For 20 crystals that contain iron, the volume per atom and net spin moment per atom were calculated with PBEsol. The calculations were done in VASP. The table shows the results. The mean atomic mass follows from the formula alone. No calculation was needed for it.

```
crystal         structure  volume per atom (Å³)  mean atomic mass (u)  net moment per atom (μB)
GdMgFe4             F-43m                 14.32                  67.5                      2.40
Fe3Co2Ni            P-3m1                 10.96                  57.3                      2.01
FeNi                Fd-3m                 10.82                  57.3                      1.61
FePd                P-3m1                 13.27                  81.1                      1.57
Fe4Ni4Ir           I4/mmm                 11.18                  72.3                      1.41
Fe3Co3Ni3Pd2Pt         Pm                 11.82                  77.4                      1.32
AlIn2Fe3Co6          Immm                 12.20                  64.8                      1.26
Fe3Co2Pt7           P-4m2                 13.57                 137.6                      1.24
MnFeNi2Pt4         I4/mmm                 13.27                 126.1                      1.17
MnFeNi9Pt            Amm2                 11.06                  69.5                      0.97
AlFe3Si             Pm-3m                 14.05                  44.5                      0.97
YNbFe4              F-43m                 13.86                  67.5                      0.96
MnFePd9Pt            P3m1                 14.34                 105.3                      0.82
FePO4                Cmcm                 10.77                  25.1                      0.79
VFeCu2Sb2            P4mm                 15.94                  79.6                      0.74
Ba3Fe2SeO5         P4/mmm                 16.48                  62.1                      0.71
FeNiHgPb             P4mm                 16.61                 130.6                      0.66
BaFe2P2I2            Immm                 25.78                  80.7                      0.34
Ta4FeS8             F-43m                 18.46                  79.7                      0.32
Ce2FeRuSi2          P-4m2                 18.35                  82.2                      0.09
```

The volume per atom and the net spin moment per atom seem to move in opposite directions. There may be exceptions to this. Comparing GdMgFe4 and FePO4 shows an exception. The volume per atom is larger for GdMgFe4 (14.32 Å³) than for FePO4 (10.77 Å³). The net spin moment per atom, however, is larger for GdMgFe4 (2.40 μB) than for FePO4 (0.79 μB). GdMgFe4 has a net spin moment per atom of 2.40 μB. This is the largest net spin moment per atom in the table. Ce2FeRuSi2 has the smallest net spin moment per atom, at 0.09 μB. Compare GdMgFe4 and MnFePd9Pt. Their volume per atom is almost the same, 14.32 Å³ and 14.34 Å³. Their net spin moment per atom is not, with 2.40 μB for GdMgFe4 and 0.82 μB for MnFePd9Pt.